The density and band gap of crystals of space group P-1

This table collects calculated density and band gap for 8 crystals of space group P-1. The calculations were carried out in the unnamed code with PBE. The column for mean atomic mass follows from the formula alone and did not need any calculation. Band gaps calculated with PBE are usually smaller than measured ones.

```
crystal    density (g/cm³)  band gap (eV)  mean atomic mass (u)
AuBi5                   11           0.00                206.98
TiTaAlWC4               10           0.00                 60.96
Ta2F                    12           0.00                126.97
Pd3PtSe8                 6           0.81                 95.51
MoTe2                    7           1.03                117.05
BeTeS4                   3           1.03                 44.14
I                        4           1.60                126.90
WCl4F2                   3           1.82                 51.95
```

The data suggest that the density tends to decrease as the band gap increases, even if not every crystal follows this. I and BeTeS4 are a case where the tendency fails, since I has the larger band gap (1.60 eV compared with 1.03 eV) but a density that is higher (4 g/cm³ compared with 3 g/cm³).